Shear modulus, bulk modulus and density of crystals of space group P3m1

Listed below are 17 crystals of space group P3m1 with their shear modulus, bulk modulus and density, all calculated in UPET 0.3.1 with PET-OMat-S+D3(BJ).

| crystal | shear modulus (GPa) | bulk modulus (GPa) | density (g/cm³) |
|---|---|---|---|
| Bi3Te2Se | 16 | 38 | 8.2 |
| Zn2HgTe3 | 17 | 44 | 6.5 |
| Cd2HgSe3 | 14 | 49 | 6.3 |
| YScInN3 | 101 | 176 | 6.3 |
| CdPbI4 | 7 | 15 | 6.0 |
| Be2BiI | 14 | 25 | 5.8 |
| YScGaN3 | 75 | 183 | 5.8 |
| GaIn3Te4 | 14 | 25 | 5.7 |
| AlGaIn2Te4 | 15 | 27 | 5.4 |
| GeSn3Se4S4 | 19 | 36 | 5.2 |
| Ga5InAs3P3 | 39 | 69 | 4.8 |
| Ga8Se5S3 | 21 | 33 | 4.7 |
| Be2SbI | 20 | 30 | 4.6 |
| Al3Ga5Se8 | 18 | 30 | 4.5 |
| Be2AsI | 19 | 37 | 4.4 |
| TiPBr | 23 | 36 | 4.2 |
| Al2GaSbP2 | 33 | 68 | 3.7 |

YScInN3 has the highest shear modulus in the table (101 GPa). The lowest belongs to CdPbI4 (7 GPa). In most cases, a crystal with a higher bulk modulus also has a higher shear modulus. One exception is Cd2HgSe3. It has a higher bulk modulus than Be2SbI, 49 GPa against 30 GPa, but a lower shear modulus, 14 GPa against 20 GPa. Likewise, Zn2HgTe3 does not follow the tendency relative to Ga8Se5S3. Its bulk modulus is higher (44 GPa against 33 GPa), and its shear modulus is nevertheless lower (17 GPa against 21 GPa).